A table of lattice parameter c, Poisson's ratio and volume per atom for crystals of space group P-3m1 that contain thallium

Here are 7 crystals of space group P-3m1 that contain thallium, each with its lattice parameter c, Poisson's ratio and volume per atom as calculated with PBEsol in VASP.

```
crystal   c (Å)  Poisson's ratio  volume per atom (Å³)
Ca3Tl2Cd   6.59             0.26                  27.5
Y3Mg2Tl    6.48             0.27                  26.2
Y3Zn2Tl    6.27             0.28                  23.4
Y3MgTl2    6.51             0.29                  25.9
KTlCl2     7.66             0.32                  31.2
KTlBr2     7.95             0.33                  35.4
KTlI2      8.39             0.33                  42.3
```

There is a clear tendency here. Where the Poisson's ratio is higher, the lattice parameter c is usually larger too. Y3Zn2Tl and Ca3Tl2Cd go against this. Y3Zn2Tl has the higher Poisson's ratio (0.28 against 0.26), yet its lattice parameter c is smaller (6.27 Å against 6.59 Å).